Below are 6 crystals of space group Pbcn. Their transverse speed of sound, maximum zone-centre phonon frequency without LO shift and lattice parameter c come from PBEsol calculations carried out in the unnamed plane-wave code.

```
crystal,transverse speed of sound (km/s),"max. phonon at Γ, no LO shift (cm⁻¹)",c (Å)
SiO2,7.15,901.8,4.4959
NbAlO4,4.78,839.4,4.7622
GeO2,4.61,783.7,4.7906
TiO2,4.49,805.9,4.8790
SnO2,3.42,713.0,5.2485
ZnTe2O5,2.33,777.9,5.9459
```

The transverse speed of sound ranges from 2.33 km/s for ZnTe2O5 to 7.15 km/s for SiO2. The order by transverse speed of sound is the exact reverse of the order by lattice parameter c, for every crystal in the table. Along SiO2 7.15 km/s, GeO2 4.61 km/s, SnO2 3.42 km/s, where one element is replaced by the next in its group, the transverse speed of sound drops step by step.